**Results for crystals that contain lithium: volume per atom, density, minimum optical phonon frequency and formation energy**

The values of volume per atom, density, minimum optical phonon frequency and formation energy shown here for 13 crystals that contain lithium were obtained from calculations with r2SCAN, run in the unnamed plane-wave code.

```json
[
  {"crystal": "LiAlO2 (I4_1/amd)", "volume per atom (Å³)": 7.756, "density (g/cm³)": 3.5, "min. optical phonon at Γ (cm⁻¹)": 187.0, "formation energy (eV/atom)": -2.9386},
  {"crystal": "LiNbO2 (P6_3/mmc)", "volume per atom (Å³)": 9.522, "density (g/cm³)": 5.7, "min. optical phonon at Γ (cm⁻¹)": 71.3, "formation energy (eV/atom)": -2.6095},
  {"crystal": "CaLiF3 (cubic perovskite)", "volume per atom (Å³)": 10.091, "density (g/cm³)": 3.4, "min. optical phonon at Γ (cm⁻¹)": -27.4, "formation energy (eV/atom)": -3.6580},
  {"crystal": "LiTaO3 (R3c)", "volume per atom (Å³)": 10.511, "density (g/cm³)": 7.5, "min. optical phonon at Γ (cm⁻¹)": 144.3, "formation energy (eV/atom)": -2.9454},
  {"crystal": "LiReO4 (Fd-3m)", "volume per atom (Å³)": 13.594, "density (g/cm³)": 5.2, "min. optical phonon at Γ (cm⁻¹)": 77.9, "formation energy (eV/atom)": -1.9453},
  {"crystal": "LiAgB2Se4 (I-4)", "volume per atom (Å³)": 18.494, "density (g/cm³)": 5.1, "min. optical phonon at Γ (cm⁻¹)": 57.8, "formation energy (eV/atom)": -0.3970},
  {"crystal": "LiTaS2 (P6_3/mmc)", "volume per atom (Å³)": 18.701, "density (g/cm³)": 5.6, "min. optical phonon at Γ (cm⁻¹)": -174.3, "formation energy (eV/atom)": -1.2195},
  {"crystal": "Li2MgSn (P4/mmm)", "volume per atom (Å³)": 19.121, "density (g/cm³)": 3.4, "min. optical phonon at Γ (cm⁻¹)": 123.7, "formation energy (eV/atom)": -0.2869},
  {"crystal": "LiAlS2 (I-42d)", "volume per atom (Å³)": 19.797, "density (g/cm³)": 2.1, "min. optical phonon at Γ (cm⁻¹)": 139.3, "formation energy (eV/atom)": -1.4949},
  {"crystal": "Li2Mg (cubic Laves)", "volume per atom (Å³)": 20.020, "density (g/cm³)": 1.1, "min. optical phonon at Γ (cm⁻¹)": 73.9, "formation energy (eV/atom)": 0.0038},
  {"crystal": "Li2CdSiS4 (I-4)", "volume per atom (Å³)": 20.845, "density (g/cm³)": 2.8, "min. optical phonon at Γ (cm⁻¹)": 89.5, "formation energy (eV/atom)": -1.1503},
  {"crystal": "LiIn2 (CdI2 type)", "volume per atom (Å³)": 22.687, "density (g/cm³)": 5.8, "min. optical phonon at Γ (cm⁻¹)": 38.2, "formation energy (eV/atom)": -0.1927},
  {"crystal": "CaLiGa (P-6m2)", "volume per atom (Å³)": 23.270, "density (g/cm³)": 2.8, "min. optical phonon at Γ (cm⁻¹)": 48.7, "formation energy (eV/atom)": -0.2850}
]
```

The formation energy ranges from -3.6580 eV/atom for CaLiF3 to 0.0038 eV/atom for Li2Mg. As a rule, though not without exceptions, the volume per atom is larger for crystals whose formation energy is higher. The comparison of LiAgB2Se4 with LiAlS2 runs against the tendency: the formation energy of LiAgB2Se4 is higher (-0.3970 eV/atom against -1.4949 eV/atom), whereas its volume per atom is smaller (18.494 Å³ against 19.797 Å³). Here, too, the tendency does not hold. For LiAlO2, the formation energy is higher than for CaLiF3 (-2.9386 eV/atom and -3.6580 eV/atom), whereas the volume per atom is smaller (7.756 Å³ and 10.091 Å³). Separating the table into crystals that contain oxygen and those that do not gives mean formation energies of -2.6097 eV/atom for the 4 in the first group and -0.9645 eV/atom for the rest. The phonon frequencies are tabulated below. Negative values in the table represent imaginary frequencies, so a structure that shows them is not stable as given.